None of the values in this table are measured. The estimated Vickers hardness, bulk modulus and transverse speed of sound of these 8 crystals that contain arsenic come from PBEsol calculations carried out in VASP.

```
crystal	structure	estimated Vickers hardness (GPa)	bulk modulus (GPa)	transverse speed of sound (km/s)
InB2AsP2	P3m1	6	94.99	2.981
Al2GaInSbAsP2	Cm	5	65.61	2.760
Al4AsN3	P-43m	10	146.87	4.381
Ga3SbAsP	Cm	6	66.79	2.828
AlIn5As3P3	P3m1	5	63.67	2.522
AlIn2As2P	Imm2	5	64.78	2.595
AlIn2As3	P3m1	5	60.81	2.442
AlGaIn2As3P	Cm	5	66.05	2.658
```

- Of all the crystals listed, Al4AsN3 has the highest bulk modulus (146.87 GPa) and AlIn2As3 the lowest (60.81 GPa).
- In most cases, going to a crystal with a higher bulk modulus also brings a higher transverse speed of sound.
- The tendency does not hold everywhere. Take AlGaIn2As3P and Al2GaInSbAsP2: AlGaIn2As3P has the higher bulk modulus, 66.05 GPa against 65.61 GPa, but its transverse speed of sound of 2.658 km/s is lower than the 2.760 km/s of Al2GaInSbAsP2.